## Calculated maximum atomic spin moment and gap between filled and empty levels of point defects in crystals that contain silicon

Please find below the maximum atomic spin moment and gap between filled and empty levels of 8 point defects in crystals that contain silicon, which I calculated with HSE06 in VASP 6.6.1. For the structures themselves, I relied on an earlier relaxation with LDA.

```
crystal,crystal structure,defect,max. spin moment of an atom (μB),gap between filled and empty levels (eV)
In2Si2O7,C2/m,14.3% N,0.56,2.491
Si3Ge3N8,Pm,"C-doped, cell of 28 atoms",0.41,2.183
TiSi2O6,C222,25% Sb,0.23,1.202
Ge2SiN4,Pm,"O-doped, cell of 28 atoms",0.30,0.783
Si5GeN8,Pm,"N vacancy (site 2 of 8), cell of 27 atoms",0.17,0.721
Si2GeN4,Pm,"N vacancy (site 1 of 8), cell of 27 atoms",0.19,0.569
Na4SiGeO6,Cm,"Na vacancy (site 2 of 4), cell of 23 atoms",0.35,0.304
Si3N4,P31c,"N vacancy (site 4 of 4), cell of 27 atoms",0.12,0.000
```

The maximum atomic spin moment and the gap between filled and empty levels tend to rise together: crystals with a larger maximum atomic spin moment mostly show a larger gap between filled and empty levels. An exception can be seen in the Na vacancy in Na4SiGeO6, whose maximum atomic spin moment (0.35 μB) is larger than that of TiSi2O6 with 25% Sb (0.23 μB), while its gap between filled and empty levels (0.304 eV) is smaller than that of TiSi2O6 with 25% Sb (1.202 eV). The gap between filled and empty levels ranges from 0.000 eV for the N vacancy in Si3N4 to 2.491 eV for In2Si2O7 with 14.3% N.